**Distance to the site's neighbours and change in volume per atom in point defects in crystals that contain tin**

Listed here are 10 point defects in crystals that contain tin with their distance to the site's neighbours and change in volume per atom, as calculated with PET-MAD-S 1.6+D3(BJ) in UPET.

| crystal | crystal structure | defect | mean distance to neighbours (Å) | change in volume (%) |
|---|---|---|---|---|
| Si4Ge5Sn | I-4 | 8.33% B | 2.1305 | -2.8 |
| GeSn4C3 | P-43m | B-doped, cell of 32 atoms | 2.2057 | -2.8 |
| HfSn3SeS7 | Pm | Al-doped, cell of 24 atoms | 2.4691 | -2.4 |
| Sn4Se5S3 | Cm | In-doped, cell of 24 atoms | 2.6817 | -0.7 |
| HfSnS4 | P3m1 | Zr-doped, cell of 24 atoms | 2.5639 | 0.1 |
| ThPtSn | half-Heusler | La-doped, cell of 24 atoms | 2.9874 | 0.3 |
| ZrSnS4 | P2/m | Se-doped, cell of 24 atoms | 2.7015 | 0.8 |
| BaSnF4 | P4/nmm | Pb-doped, cell of 24 atoms | 2.3208 | 0.9 |
| PtSnS4 | P2/m | Te-doped, cell of 24 atoms | 2.7934 | 2.7 |
| SnSe2 | CdI2 type | I-doped, cell of 27 atoms | 3.0449 | 3.1 |

Where one crystal has a larger distance to the site's neighbours than another, its change in volume per atom is usually larger too. In-doped Sn4Se5S3 has a larger distance to the site's neighbours than Pb-doped BaSnF4 (2.6817 Å against 2.3208 Å), yet its change in volume per atom is smaller: -0.7 % against 0.9 %.